Overview of the maximum atomic spin moments of crystals of three elements

For 6 crystals of three elements, I calculated the maximum atomic spin moments with PBEsol as implemented in SIESTA 5.4.2. The results are collected in the following table. The structures used here are those obtained from an earlier relaxation with LDA. Note on the mean atomic mass: it follows from the formula and does not depend on the calculations.

| crystal | structure | mean atomic mass (u) | max. spin moment of an atom (μB) |
|---|---|---|---|
| Fe3NiAu4 | P2/m | 126.76 | 2.9 |
| Fe2Pd9Pt | P4/mmm | 105.38 | 3.2 |
| V2CuSe4 | spinel | 68.76 | 1.7 |
| CrCoAs | P4/nmm | 61.95 | 2.0 |
| V2InO4 | spinel | 40.10 | 2.1 |
| TiNbO4 | P-4m2 | 34.13 | 0.5 |

- The smallest maximum atomic spin moment in this set is that of TiNbO4 (0.5 μB), and the largest is that of Fe2Pd9Pt (3.2 μB).
- There is a general tendency for the maximum atomic spin moment to be larger when the mean atomic mass is higher.
- For V2CuSe4 and V2InO4, the trend is reversed: V2CuSe4 has the higher mean atomic mass of the two (68.76 u and 40.10 u), but the maximum atomic spin moment of V2CuSe4 (1.7 μB) is smaller than that of V2InO4 (2.1 μB).